**Table of distance to the site's neighbours and change in volume per atom for point defects in crystals that contain silicon**

I ran PBEsol calculations in VASP 6.6.1 for 13 point defects in crystals that contain silicon. The table gives their distance to the site's neighbours and change in volume per atom.

| crystal | crystal structure | defect | mean distance to neighbours (Å) | change in volume (%) |
|---|---|---|---|---|
| TaV2MoSi4 | Pmm2 | 25% Zr | 2.8237 | 4.76 |
| IrSi | P2_13 | Al-doped, cell of 32 atoms | 2.7324 | 1.30 |
| SiSn | R-3m | 25% Al | 2.5947 | -5.46 |
| FeSi | P2_13 | 25% Co | 2.5224 | 0.21 |
| Si3Ge5 | P3m1 | 16.7% Ga | 2.4574 | 0.96 |
| SiGe2 | P3m1 | 25% Ga | 2.4493 | 1.29 |
| Si13Ge3 | Cm | 7.69% P | 2.3303 | -1.43 |
| HfSiO4 | I4_1/amd | Cd-doped, cell of 36 atoms | 2.3135 | 1.81 |
| TiSiC2 | R3m | 7.14% P | 2.2825 | 3.84 |
| NbSi2C3 | P3m1 | 25% Y | 2.2565 | 2.79 |
| SiO2 | rutile | 12.5% F | 1.9966 | 10.93 |
| TiSi4C5 | R3m | 6.67% N | 1.9396 | -0.62 |
| Si4GeC5 | Imm2 | 12.5% B | 1.7311 | -3.44 |

The change in volume per atom of SiO2 with 12.5% F is the largest here, 10.93 %. The change in volume per atom of SiSn with 25% Al is the smallest, -5.46 %. In this set, the distance to the site's neighbours doesn't follow the change in volume per atom in any clear direction.